Listed below are 10 films with (010) faces that contain silicon with their mean nearest-neighbour distance, work function and surface energy. These are calculated values, obtained with PBEsol in VASP.

| crystal | crystal structure | film | mean nearest-neighbour distance (Å) | work function (eV) | surface energy (J/m²) |
|---|---|---|---|---|---|
| Pt2Si(010) | Pnma | 3.6 Å | 2.3748 | 5.23 | 1.704 |
| NiPt5Si3(010) | Amm2 | 11.3 Å | 2.3706 | 5.20 | 1.714 |
| PtIrSi2(010) | P2_1/m | 7.1 Å | 2.3453 | 4.95 | 2.178 |
| PdPtSi(010) | C2/m | 5.9 Å | 2.4045 | 4.91 | 1.560 |
| Pt2SiGe(010) | P2_1/m | 3.6 Å | 2.4245 | 4.86 | 1.143 |
| HfPtSi2(010) | Pmn2_1 | 5.7 Å | 2.4753 | 4.52 | 1.747 |
| TiCoSi(010) | Pnma | 3.7 Å | 2.3261 | 4.48 | 2.572 |
| WMoSi4(010) | Cmmm | 3.9 Å | 2.4932 | 4.47 | 2.645 |
| ZrPtSi2(010) | Pmc2_1 | 20.8 Å | 2.5391 | 3.09 | 2.524 |
| SrCaSi(010) | Pnma | 4.9 Å | 2.9291 | 2.19 | 0.607 |

Crystals with a larger work function tend, on the whole, to have a smaller mean nearest-neighbour distance. For Pt2Si(010) and TiCoSi(010) the tendency is reversed. The work function is 5.23 eV for Pt2Si(010) and 4.48 eV for TiCoSi(010), while the mean nearest-neighbour distance is 2.3748 Å and 2.3261 Å, so that the mean nearest-neighbour distance of Pt2Si(010) is larger despite its larger work function. The largest work function belongs to Pt2Si(010) (5.23 eV), and the smallest work function to SrCaSi(010) (2.19 eV).